# Crystals that contain nickel compared by mean nearest-neighbour distance and net spin moment per atom

The table lists the mean nearest-neighbour distance and net spin moment per atom of 15 crystals that contain nickel, calculated with WC in SIESTA 5.4.2. The mean atomic mass is not a calculated result. It follows directly from the chemical formula.

```
crystal,mean nearest-neighbour distance (Å),mean atomic mass (u),net moment per atom (μB)
Al2Ni2CuAg5 (Pm),2.6370,77.4,0.1
NiRh (R-3m),2.5681,80.8,0.6
AlNiCu2Ag (Pm),2.5499,64.1,0.0
FeCoNiPt (Pmmm),2.5497,92.1,1.4
TiAlNiCu (P4mm),2.5200,49.3,0.0
NiCu2Ag (R-3m),2.5058,73.4,0.0
NiCu2Ru (P4/mmm),2.5048,71.7,0.4
FeNi (R-3m),2.4790,57.3,1.6
MnFe2Ni8Pt (Pmmm),2.4681,69.3,1.2
MnFe2Ni8Pd (Pmmm),2.4656,61.9,1.2
NiCu (P4/nmm),2.4499,61.1,0.2
CoNi2 (P-3m1),2.4436,58.8,1.0
NiCu (CsCl type),2.4185,61.1,0.1
NiO (R-3m),2.0669,37.3,0.0
BaSrCoNiO5 (Pmmm),2.0419,47.0,0.5
```

Among the 4 crystals that contain iron, the net spin moment per atom averages 1.4 μB, and among the others it averages 0.3 μB. Sorted by net spin moment per atom, the crystals show no systematic order in mean atomic mass.